# Crystals that contain yttrium, formation energy, volume per atom and degree of spin polarisation near the Fermi level

Below are formation energy, volume per atom and degree of spin polarisation near the Fermi level for 6 crystals that contain yttrium. The values were computed with r2SCAN, using the unnamed code. Mean atomic mass: from the formula, not from the calculations.

| crystal | structure | formation energy (eV/atom) | volume per atom (Å³) | degree of spin polarisation (%) | mean atomic mass (u) |
|---|---|---|---|---|---|
| CaYFe2O5 | P4/mmm | −2.45 | 11.93 | 62.82 | 35.63 |
| SrYFe2O5 | P4/mmm | −2.51 | 12.24 | 59.75 | 40.91 |
| BaYFe2O5 | P4/mmm | −2.52 | 12.74 | 58.25 | 46.44 |
| TbYZn4 | P6/mmm | −0.39 | 19.85 | 52.04 | 84.89 |
| TbYGa4 | P6/mmm | −0.76 | 20.92 | 51.95 | 87.79 |
| GdYGe2 | Amm2 | −0.95 | 23.07 | 7.75 | 97.85 |

The sequence of crystals by degree of spin polarisation near the Fermi level is the exact reverse of their sequence by mean atomic mass.